Table of bulk modulus and elastic constant C44 for crystals of space group R3

For 14 crystals of space group R3, the bulk modulus and elastic constant C44 were calculated with MACE-MPA-0 using MACE, and the results are collected in the table below.

```json
[
  {"crystal": "AlGa3O6", "bulk modulus (GPa)": 210.7, "C44 (GPa)": 87.28},
  {"crystal": "Mg2HfTiO6", "bulk modulus (GPa)": 150.4, "C44 (GPa)": 68.07},
  {"crystal": "Sc2TiInO6", "bulk modulus (GPa)": 156.4, "C44 (GPa)": 62.18},
  {"crystal": "LiAuIr2O6", "bulk modulus (GPa)": 169.2, "C44 (GPa)": 60.89},
  {"crystal": "Ni3PdSi4", "bulk modulus (GPa)": 175.8, "C44 (GPa)": 52.29},
  {"crystal": "AlInSn2O6", "bulk modulus (GPa)": 139.1, "C44 (GPa)": 48.15},
  {"crystal": "YAlO3", "bulk modulus (GPa)": 151.0, "C44 (GPa)": 47.44},
  {"crystal": "LaLuScAlO6", "bulk modulus (GPa)": 121.3, "C44 (GPa)": 44.00},
  {"crystal": "LaRu2BiO6", "bulk modulus (GPa)": 135.0, "C44 (GPa)": 43.76},
  {"crystal": "MgGeSn2O6", "bulk modulus (GPa)": 126.1, "C44 (GPa)": 41.60},
  {"crystal": "TiAlBi2O6", "bulk modulus (GPa)": 114.0, "C44 (GPa)": 40.04},
  {"crystal": "Na2Li2TaNb3O12", "bulk modulus (GPa)": 92.8, "C44 (GPa)": 38.21},
  {"crystal": "LiPb2BiO6", "bulk modulus (GPa)": 75.0, "C44 (GPa)": 37.22},
  {"crystal": "MgZn5S6", "bulk modulus (GPa)": 66.2, "C44 (GPa)": 25.21}
]
```

On the whole, the bulk modulus tends to rise with the elastic constant C44. For Mg2HfTiO6 and Ni3PdSi4 the pattern is reversed: Mg2HfTiO6 has the higher elastic constant C44 (68.07 GPa vs 52.29 GPa) but the lower bulk modulus (150.4 GPa vs 175.8 GPa). AlGa3O6 tops the table for elastic constant C44 with 87.28 GPa, while MgZn5S6 comes last with 25.21 GPa.